### Elastic constant C11, Poisson's ratio and transverse speed of sound for a set of crystals of two elements

This table contains calculated values of elastic constant C11, Poisson's ratio and transverse speed of sound for 9 crystals of two elements. All calculations were done in UPET 0.3.1 using PET-MAD-S 1.6+D3(BJ).

| crystal | C11 (GPa) | Poisson's ratio | transverse speed of sound (km/s) |
|---|---|---|---|
| SrTe (rock salt) | 87.7 | 0.2396 | 2.2 |
| MgTe (rock salt) | 95.9 | 0.2193 | 2.6 |
| ZnS (R3m) | 126.2 | 0.3127 | 2.8 |
| Sn3N4 (Fd-3m) | 281.7 | 0.2704 | 3.7 |
| Mg2Ge (antifluorite) | 123.9 | 0.1738 | 3.9 |
| CaS (rock salt) | 142.3 | 0.2216 | 4.0 |
| GeC (P3m1) | 408.5 | 0.1782 | 5.0 |
| Ge3N4 (Fd-3m) | 390.5 | 0.2101 | 5.1 |
| B6Sb (R-3m) | 412.5 | 0.1823 | 5.8 |

The elastic constant C11 is highest for B6Sb (412.5 GPa) and lowest for SrTe (87.7 GPa). There is a tendency for the transverse speed of sound to be higher in crystals whose elastic constant C11 is higher. This does not hold for ZnS and Mg2Ge: ZnS has the higher elastic constant C11 of the two, 126.2 GPa compared with 123.9 GPa, while its transverse speed of sound of 2.8 km/s is lower than the 3.9 km/s of Mg2Ge.